The table lists defect formation energy and gap between filled and empty levels for 8 point defects in crystals that contain indium, calculated with r2SCAN+D3(BJ) in GPAW.

```
crystal      crystal structure                                             defect  defect formation energy (eV)  gap between filled and empty levels (eV)
In2TeSe                   P3m1         In vacancy (site 3 of 4), cell of 31 atoms                           2.4                                       0.0
In4Se3S                   P3m1         Se vacancy (site 3 of 3), cell of 31 atoms                           2.6                                       0.6
Ga3InS4                   P3m1          S vacancy (site 4 of 4), cell of 31 atoms                           3.6                                       0.6
Ga7InTe3Se5               P3m1  Te-on-Se antisite (site 1 of 5), cell of 48 atoms                           0.4                                       0.7
InSe                       R3m         Se vacancy (site 2 of 2), cell of 27 atoms                           1.3                                       0.9
GaIn3Se3S                 P3m1                 Se-on-S antisite, cell of 32 atoms                           0.2                                       0.9
GaInSe2                   P3m1  Ga-on-In antisite (site 3 of 3), cell of 36 atoms                          −0.1                                       1.0
GaInSeS                  P-6m2                In-on-Ga antisite, cell of 32 atoms                           0.1                                       1.2
```

Crystals with a higher defect formation energy mostly have a smaller gap between filled and empty levels, with some exceptions. Compare the S vacancy in Ga3InS4 and the In vacancy in In2TeSe. The S vacancy in Ga3InS4 has a higher defect formation energy (3.6 eV vs 2.4 eV), but its gap between filled and empty levels is larger: 0.6 eV vs 0.0 eV. For the 5 crystals that contain gallium, mean gap between filled and empty levels is 0.9 eV. For all others it is 0.5 eV. The largest gap between filled and empty levels belongs to the In-on-Ga antisite in GaInSeS (1.2 eV), the smallest gap between filled and empty levels to the In vacancy in In2TeSe (0.0 eV). All defects are neutral, with energies referred to atoms exchanged with the pure elements.